**Results for point defects in crystals that contain tungsten: distance to the site's neighbours, density of states near the Fermi level, change in volume per atom and substitution energy**

The distance to the site's neighbours, density of states near the Fermi level, change in volume per atom and substitution energy reported here for 9 point defects in crystals that contain tungsten are calculated values. They were obtained with the unnamed code, using HSE06.

```
crystal	crystal structure	defect	mean distance to neighbours (Å)	DOS within 0.4 eV of the Fermi level (states/eV per atom)	change in volume (%)	substitution energy (eV)
NbWSi2C4	P3m1	B-doped, cell of 32 atoms	2.093	0.243	0.88	0.5
W2C	P-31m	Mo-doped, cell of 27 atoms	2.102	0.446	-0.05	-0.2
Nb2WSi3C6	P3m1	As-doped, cell of 48 atoms	2.225	0.210	2.77	2.1
WB2	P6_3/mmc	Mn-doped, cell of 48 atoms	2.293	0.219	-0.95	2.4
W2B	I4/mcm	Ga-doped, cell of 24 atoms	2.475	0.415	3.03	2.6
Rh3W	P6_3/mmc	Ta-doped, cell of 24 atoms	2.715	0.520	0.46	-1.7
Ir3W	P6_3/mmc	Pt-doped, cell of 24 atoms	2.741	0.452	0.32	0.5
Ta4Ru3W	I4/mmm	Zr-doped, cell of 32 atoms	2.773	0.517	0.57	-0.6
Ta15W	Pm-3m	V-doped, cell of 32 atoms	2.828	1.046	-0.81	0.4
```

With 2.6 eV, Ga-doped W2B has the highest substitution energy of all crystals in the table, whereas the substitution energy of Ta-doped Rh3W is lowest, at -1.7 eV. Where the substitution energy is higher, the density of states near the Fermi level is mostly lower. An exception to this trend is Ga-doped W2B: its substitution energy is higher than that of As-doped Nb2WSi3C6 (2.6 eV vs 2.1 eV), yet its density of states near the Fermi level is higher (0.415 states/eV per atom vs 0.210 states/eV per atom). Defect energies are reported for neutral defects, with atoms exchanged with the pure elements.